We calculate the maximum zone-centre phonon frequency without LO shift, volume per atom and shear modulus of 12 crystals that contain lithium with MACE-MPA-0+D3(BJ) in MACE 0.3.16 and collect the values in the table below.

<table>
<tr><th>crystal</th><th>structure</th><th>max. phonon at Γ, no LO shift (cm⁻¹)</th><th>volume per atom (Å³)</th><th>shear modulus (GPa)</th></tr>
<tr><td>Li8SnO6</td><td>P6_3cm</td><td>655.53</td><td>9.944</td><td>45.0</td></tr>
<tr><td>Li2NbVO6</td><td>R-3</td><td>843.25</td><td>10.111</td><td>88.9</td></tr>
<tr><td>Li2SnTeO6</td><td>R3</td><td>730.06</td><td>10.492</td><td>85.4</td></tr>
<tr><td>Li2TaNbO6</td><td>R-3</td><td>898.49</td><td>10.777</td><td>96.5</td></tr>
<tr><td>Li2TaSbO6</td><td>R3</td><td>732.30</td><td>11.183</td><td>39.0</td></tr>
<tr><td>LiTa2AgO6</td><td>Cmmm</td><td>882.46</td><td>11.960</td><td>92.4</td></tr>
<tr><td>Li3TaNb2O9</td><td>Cm</td><td>903.65</td><td>12.678</td><td>26.7</td></tr>
<tr><td>LiScO2</td><td>P4_12_12</td><td>629.84</td><td>12.779</td><td>22.9</td></tr>
<tr><td>LiLaSn2O6</td><td>Fm-3m</td><td>847.44</td><td>13.139</td><td>84.8</td></tr>
<tr><td>CsLiNb2O6</td><td>R3</td><td>766.65</td><td>17.643</td><td>21.0</td></tr>
<tr><td>Li2HgSiTe4</td><td>I-42m</td><td>364.31</td><td>29.503</td><td>9.4</td></tr>
<tr><td>LiBiI4</td><td>C2/m</td><td>220.86</td><td>36.586</td><td>8.2</td></tr>
</table>

Crystals with a higher shear modulus mostly have a smaller volume per atom. Compare LiTa2AgO6 with Li8SnO6: LiTa2AgO6 has the higher shear modulus (92.4 GPa versus 45.0 GPa) but the larger volume per atom (11.960 Å³ versus 9.944 Å³). The tendency fails again for Li2TaNbO6 against Li2NbVO6. With 96.5 GPa, Li2TaNbO6 has a higher shear modulus than Li2NbVO6 with 88.9 GPa, while its volume per atom, 10.777 Å³, is larger than the 10.111 Å³ of Li2NbVO6. The volume per atom ranges from 9.944 Å³ for Li8SnO6 to 36.586 Å³ for LiBiI4.